Volume per atom, density and Fermi velocity for a set of crystals of four elements

Listed here are the volume per atom, density and Fermi velocity of 6 crystals of four elements, as obtained from LDA calculations run in SIESTA. The mean atomic mass in the table is not a result of the calculations. It follows directly from the formula.

| crystal | structure | volume per atom (Å³) | mean atomic mass (u) | density (g/cm³) | mean Fermi velocity (×10⁵ m/s) |
|---|---|---|---|---|---|
| TiNbCN | R3m | 10.1 | 41.7 | 6.858 | 6.5 |
| ZrNbCN | R3m | 11.3 | 52.5 | 7.688 | 6.8 |
| ScZrMnCo | P4mm | 14.7 | 62.5 | 7.043 | 2.5 |
| CaCuSO | Pmmm | 15.4 | 37.9 | 4.085 | 5.8 |
| GePbCS | R3m | 18.3 | 81.0 | 7.356 | 5.6 |
| GaAgTeSe | Cm | 21.8 | 96.0 | 7.328 | 6.9 |

There is a tendency for the mean atomic mass to be higher when the volume per atom is larger. One exception is CaCuSO. Its volume per atom is larger than that of ZrNbCN (15.4 Å³ against 11.3 Å³), and still its mean atomic mass, at 37.9 u, is lower than that of ZrNbCN, at 52.5 u.

The largest volume per atom in the table belongs to GaAgTeSe, at 21.8 Å³. The smallest belongs to TiNbCN, at 10.1 Å³. The 3 crystals that contain carbon have a mean volume per atom of 13.2 Å³. For the others, the mean is 17.3 Å³. With LDA, the calculated volumes usually come out slightly below the measured values, and the densities correspondingly slightly above.